## Calculated lattice parameter a and formation energy for crystals of space group Fm-3m that contain chlorine

Calculated lattice parameter a and formation energy for 11 crystals of space group Fm-3m that contain chlorine. Method PBE+U, program VASP. Note on mean atomic mass: derived from the formula only.

| crystal | a (Å) | formation energy (eV/atom) | mean atomic mass (u) |
|---|---|---|---|
| Cs3GdCl6 | 11.925 | −2.51 | 76.9 |
| Cs2RbGdCl6 | 11.637 | −2.53 | 72.1 |
| Cs2NaGdCl6 | 10.966 | −2.53 | 65.9 |
| Rb2GdAgCl6 | 10.818 | −2.20 | 64.9 |
| Cs2LiGdCl6 | 10.677 | −2.52 | 64.3 |
| Rb3GdCl6 | 11.573 | −2.47 | 62.6 |
| Rb2KGdCl6 | 11.331 | −2.49 | 58.0 |
| Rb2NaGdCl6 | 10.853 | −2.48 | 56.4 |
| Rb2LiGdCl6 | 10.528 | −2.48 | 54.8 |
| K2NaGdCl6 | 10.788 | −2.44 | 47.1 |
| K2LiGdCl6 | 10.443 | −2.45 | 45.5 |

Where the lattice parameter a is larger, the mean atomic mass is mostly higher too. Counterexample: lattice parameter a of Rb2KGdCl6 is larger than that of Rb2GdAgCl6 (11.331 Å, 10.818 Å), yet the mean atomic mass of Rb2KGdCl6 is lower (58.0 u, 64.9 u). 3 crystals contain lithium. Their mean lattice parameter a is 10.549 Å, against 11.236 Å for the rest.